For 7 crystals of space group C2/m, the density of states near the Fermi level and mean nearest-neighbour distance given below were calculated at the r2SCAN level using VASP 6.6.1.

```
crystal,DOS within 0.2 eV of the Fermi level (states/eV per atom),mean nearest-neighbour distance (Å)
ZrTi2Mo2N5,0.43,2.0787
TiTa3C4,0.30,2.2005
HfTiNb2C4,0.31,2.2149
Zr2TaMoC4,0.34,2.2501
Cu4Ag,0.29,2.5168
RhRu5,1.02,2.6509
Zn5Te3Se2,0.30,2.6540
```

For these crystals, mean nearest-neighbour distance and density of states near the Fermi level vary largely independently of one another. Among the crystals listed, Zn5Te3Se2 has the largest mean nearest-neighbour distance (2.6540 Å) and ZrTi2Mo2N5 the smallest (2.0787 Å).